The table lists 13 point defects in crystals that contain germanium with their change in volume per atom and gap between filled and empty levels. All values were calculated with HISS in the unnamed plane-wave code.

```
crystal,crystal structure,defect,change in volume (%),gap between filled and empty levels (eV)
ZnGeAs2,I-42d,"Si-doped, cell of 40 atoms",-0.5,1.602
Cu2HgGeS4,Pmn2_1,"Cd-doped, cell of 32 atoms",0.0,1.947
Ag2HgGeTe3S,Cm,"Se-doped, cell of 32 atoms",0.8,0.818
ZnGeSb2,I-42d,"Cd-doped, cell of 32 atoms",1.3,0.839
CdAg2GeTe4,I-42m,"Sn-doped, cell of 32 atoms",1.3,0.922
SiGe9,I-4,"Sn-doped, cell of 40 atoms",1.5,1.141
Mg2GeO4,spinel,"Cd-doped, cell of 56 atoms",1.6,5.972
La2MgGeO6,R-3,"Bi-doped, cell of 70 atoms",3.0,1.782
GeO2,rutile,12.5% Se,3.1,3.767
ZnGeO3,Pnma,"S-doped, cell of 40 atoms",3.7,4.411
CaTiGeO5,C2/c,"Cl-doped, cell of 32 atoms",3.9,2.947
CaGe2O5,P-1,10% Se,8.7,4.231
MgGeO3,R-3,16.7% S,21.3,5.556
```

The gap between filled and empty levels and the change in volume per atom tend to rise together. Where the gap between filled and empty levels is larger, the change in volume per atom is mostly larger too. Compare Cd-doped Mg2GeO4 and Cl-doped CaTiGeO5. The gap between filled and empty levels of Cd-doped Mg2GeO4 is larger, at 5.972 eV against 2.947 eV. Yet its change in volume per atom is smaller: 1.6 % against 3.9 %.

The change in volume per atom reaches its maximum for MgGeO3 with 16.7% S and its minimum for Si-doped ZnGeAs2. The two values are 21.3 % and -0.5 %. The mean change in volume per atom is 8.6 % among the 3 crystals that contain magnesium. It is 2.4 % among all other entries.